Calculated with PBE in the unnamed plane-wave code, the lattice parameter a, band gap, lattice parameter b and density of 9 crystals of space group Fddd that contain oxygen are collected in the table below.

| crystal | a (Å) | band gap (eV) | b (Å) | density (g/cm³) |
|---|---|---|---|---|
| YHO | 7.278 | 2.21 | 8.7381 | 4.12 |
| InHO | 7.534 | 2.00 | 7.8005 | 5.92 |
| InClO | 7.609 | 0.00 | 9.5937 | 5.49 |
| InBrO | 8.021 | 0.00 | 9.9320 | 6.18 |
| LiAuO | 7.573 | 0.71 | 8.5966 | 9.15 |
| LaHO | 7.664 | 2.25 | 9.5181 | 4.91 |
| AuHO | 6.986 | 0.00 | 8.2496 | 10.22 |
| ScHO | 6.814 | 1.67 | 8.0425 | 3.02 |
| InOF | 7.170 | 1.32 | 8.5030 | 6.30 |

Of all entries, InBrO has the largest lattice parameter b at 9.9320 Å, while InHO has the smallest at 7.8005 Å. Lattice parameter b and lattice parameter a tend to rise together here, with some exceptions.

One exception: AuHO has the larger lattice parameter b (8.2496 Å against 7.8005 Å for InHO), yet its lattice parameter a (6.986 Å) is smaller than that of InHO (7.534 Å). Along the series ScHO 8.0425 Å, YHO 8.7381 Å, LaHO 9.5181 Å, one element moves down its group and the lattice parameter b rises at each step.

Expect slightly larger volumes than measured from PBE, and correspondingly slightly low densities.